### Outward shift of the neighbours, defect formation energy and maximum shift of a host atom of point defects in crystals that contain tin

The table below lists the outward shift of the neighbours, defect formation energy and maximum shift of a host atom of 18 point defects in crystals that contain tin, all calculated with PET-OMat-S in UPET 0.3.1.

```
crystal     crystal structure                                                       defect  mean outward shift of neighbours (Å)  defect formation energy (eV)  max. shift of a host atom (Å)
Si4GeSnC4                P3m1                    C vacancy (site 1 of 4), cell of 29 atoms                                  -0.3                        -1.125                            1.3
SiSn3S8                     –     Si-on-Sn antisite (site 1 of 2), sheet, cell of 24 atoms                                  -0.2                        -0.247                            0.2
Si3Ge4Sn3                 R3m  Ge-on-Si antisite (next to 1 Ge and 3 Si), cell of 30 atoms                                   0.1                        -0.170                            0.1
SiSn                     Ama2         Sn vacancy (next to 2 Si and 2 Sn), cell of 47 atoms                                   0.0                         0.267                            1.2
Si7Sn                   P-43m           Sn-on-Si antisite (next to 4 Si), cell of 32 atoms                                   0.2                         0.477                            0.2
Li2AgSn               Heusler                                 Sn vacancy, cell of 31 atoms                                  -0.1                         0.873                            0.1
CoSn2                  I4/mcm                                 Sn vacancy, cell of 23 atoms                                   0.0                         1.153                            0.2
ZnSnBi2                   R3m                                 Sn vacancy, cell of 27 atoms                                  -0.6                         1.188                            1.2
CdSnTe2                  Cmmm            Sn-on-Te antisite (site 4 of 4), cell of 24 atoms                                  -0.1                         1.230                            0.5
SnPb4TeSe4                 Cm                   Pb vacancy (site 4 of 4), cell of 29 atoms                                   0.1                         1.356                            0.2
SnPb4S5                  Immm                   Pb vacancy (site 2 of 2), cell of 29 atoms                                   0.1                         1.483                            0.3
SnPb6Se6S                 R3m                   Se vacancy (site 2 of 6), cell of 41 atoms                                   0.1                         2.090                            0.1
Sn3PbSe4                Pm-3m                  Se vacancy (next to 6 Sn), cell of 31 atoms                                  -0.1                         2.160                            0.1
SiGe7Sn2                  R3m                   Ge vacancy (site 6 of 7), cell of 29 atoms                                  -0.2                         2.416                            0.3
KSnP                   P6_3mc                                 Sn vacancy, cell of 23 atoms                                  -0.1                         2.489                            0.2
K2SnAs2S6                 P-3                                  K vacancy, cell of 32 atoms                                  -0.1                         2.830                            0.4
Ba2GaSnP               P2_1/m                   Ba vacancy (3-fold site), cell of 29 atoms                                   0.1                         3.535                            0.1
Mg4SiSnO8               F-43m                          Si-on-Mg antisite, cell of 28 atoms                                   0.0                         3.740                            0.2
```

Looking at the defect formation energy, the two ends are the Si-on-Mg antisite in Mg4SiSnO8 (3.740 eV) and the C vacancy in Si4GeSnC4 (-1.125 eV). We looked for a link between the defect formation energy and the maximum shift of a host atom, but in this table there is no clear one.

The defect energies are for neutral defects, where atoms are exchanged with the pure elements.